The 6 sheets that contain tellurium considered here were each calculated with r2SCAN+D3(BJ), using VASP, and their band gap and effective electron mass are collected in the table. Prior to these calculations, all structures were relaxed with PBE+D3(BJ).

| crystal | form | band gap (eV) | electron mass (mₑ) |
|---|---|---|---|
| Bi2Sb4Te3Se6 | 2 layers | 0.7 | 0.1 |
| Bi2Te3 | 3 layers | 0.7 | 0.1 |
| InTe | single layer | 2.0 | 0.3 |
| As2Te3 | single layer | 0.8 | 0.1 |
| AlGaIn2Te2Se2 | 2 layers | 1.1 | 0.2 |
| BiTeCl | single layer | 2.2 | 0.2 |

On the whole, a larger effective electron mass is accompanied by a larger band gap. One departure from the trend concerns InTe and BiTeCl. With 0.3 mₑ against 0.2 mₑ, InTe has the larger effective electron mass, but its band gap (2.0 eV) is smaller than that of BiTeCl (2.2 eV).